The values of minimum direct gap and effective hole mass below were calculated, not measured. They cover 18 crystals that contain indium and were obtained with mBJ in VASP. Before these calculations, the structures had been relaxed with PBEsol. The mean atomic mass is not a result of the calculations. It follows from the formula.

| crystal | structure | minimum direct gap (eV) | mean atomic mass (u) | hole mass (mₑ) |
|---|---|---|---|---|
| Al2InF9 | P4/mmm | 8.86 | 28 | 3.8 |
| MgAlInO4 | R3m | 4.81 | 33 | 3.0 |
| TaInO4 | P2/c | 5.41 | 60 | 2.4 |
| ScZnInO4 | R3m | 3.41 | 41 | 2.1 |
| GaInO3 | P6_3/mmc | 3.99 | 47 | 1.9 |
| AlInS3 | R3c | 2.87 | 48 | 0.8 |
| Li2InBiS4 | C2/m | 2.64 | 58 | 0.7 |
| AlIn2N3 | Cm | 1.60 | 50 | 0.5 |
| AlInS3 | R-3c | 2.36 | 48 | 0.5 |
| AlGa3In2P6 | Cm | 2.05 | 54 | 0.4 |
| AlIn2P3 | Cm | 2.25 | 58 | 0.4 |
| AlGaIn2P4 | R3m | 1.78 | 56 | 0.3 |
| AlIn2As3 | Cm | 1.23 | 80 | 0.3 |
| Al5InSb6 | Pm | 1.65 | 82 | 0.2 |
| GaIn2BAs4 | I-4 | 1.25 | 76 | 0.2 |
| AlIn2Sb3 | Cm | 0.91 | 104 | 0.2 |
| In4SbAs2P | P-42m | 0.46 | 95 | 0.1 |
| GaIn3Sb3As | Cm | 0.38 | 107 | 0.1 |

In the series AlIn2N3 0.5 mₑ, AlIn2P3 0.4 mₑ, AlIn2As3 0.3 mₑ, AlIn2Sb3 0.2 mₑ, one element moves down a group. The effective hole mass falls at each step. Where the minimum direct gap is larger, the effective hole mass is usually larger too. The tendency does not hold for Al5InSb6 and AlIn2As3. Al5InSb6 has a larger minimum direct gap (1.65 eV vs. 1.23 eV). Its effective hole mass is nonetheless smaller (0.2 mₑ vs. 0.3 mₑ). AlGa3In2P6 and AlIn2N3 form one more exception. AlGa3In2P6 has the larger minimum direct gap of the two, 2.05 eV against 1.60 eV. Its effective hole mass is smaller all the same, 0.4 mₑ against 0.5 mₑ. The 4 crystals that contain oxygen have a mean effective hole mass of 2.4 mₑ. The others average 0.6 mₑ.

Whether all of these crystals can be made is not shown by the calculations. Some exist only on paper.